# Crystals that contain gallium: mean nearest-neighbour distance and band gap

In this exercise we work with 14 crystals that contain gallium, whose mean nearest-neighbour distance and band gap were computed at the r2SCAN+rVV10 level in the unnamed plane-wave code. Only the mean atomic mass was obtained without calculation, simply from the formula.

```
crystal,structure,mean nearest-neighbour distance (Å),band gap (eV),mean atomic mass (u)
Sc2GaInO6,R3,2.0130,4.4,37
ZnAlGaO4,Imma,1.9284,3.9,32
AlGa5P6,R3,2.3537,1.8,47
Ga3In3TeSe5,Cm,2.5233,1.0,90
GaTe,P6_3mc,2.5459,0.6,99
GaInAs2,Amm2,2.4990,0.4,84
Ga6As5N,P31m,2.2342,0.2,67
Ga8Cd3,Immm,2.6623,0.0,81
Ga8Pb3,Immm,2.7082,0.0,107
AlGaO3,cubic perovskite,1.9570,0.0,29
ScGa3GeTe7,P3m1,2.7949,0.0,102
Ga2PN,P-4m2,2.0980,0.0,46
Sc3GaO,Pm-3m,2.3415,0.0,44
Ga4GeTe7,P-3m1,2.7725,0.0,104
```

Mean atomic mass and mean nearest-neighbour distance tend to move together here, a higher mean atomic mass mostly coming with a larger mean nearest-neighbour distance. Ga3In3TeSe5 runs against this trend. Its mean atomic mass is higher than that of Ga8Cd3 (90 u against 81 u), yet its mean nearest-neighbour distance is smaller (2.5233 Å against 2.6623 Å). The mean nearest-neighbour distance ranges from 1.9284 Å for ZnAlGaO4 up to 2.7949 Å for ScGa3GeTe7.